**Computed lattice parameter a, lattice parameter b and band gap for a set of crystals of space group Fmmm that contain nitrogen**

The table lists 8 crystals of space group Fmmm that contain nitrogen with their lattice parameter a, lattice parameter b and band gap, calculated with PBE in VASP 6.6.1.

```
crystal     a (Å)  b (Å)  band gap (eV)
Sc2AlIn3N6   6.47   9.10           0.68
Sc2GaInN4    6.42   9.04           1.44
TaSbN2O      7.78   8.15           0.37
TiTaN2O      7.49   7.69           0.00
Sc3InN4      6.44   9.18           0.71
YScIn2N4     6.66   9.54           1.17
LaTaN2O      7.95   8.06           0.68
TaAlN2O      7.67   7.84           0.00
```

- A larger lattice parameter b tends to go with a larger band gap, though not in every case.
- Against the tendency, the band gap of Sc3InN4 is smaller than that of Sc2GaInN4 (0.71 eV against 1.44 eV), although Sc3InN4 has the larger lattice parameter b (9.18 Å against 9.04 Å).
- A mean lattice parameter b of 9.21 Å is found for the 4 crystals that contain indium, against 7.94 Å for the rest.
- A clear difference in the band gap (0.68 eV against 1.44 eV) is found between Sc2AlIn3N6 and Sc2GaInN4, despite almost equal lattice parameters b (9.10 Å against 9.04 Å).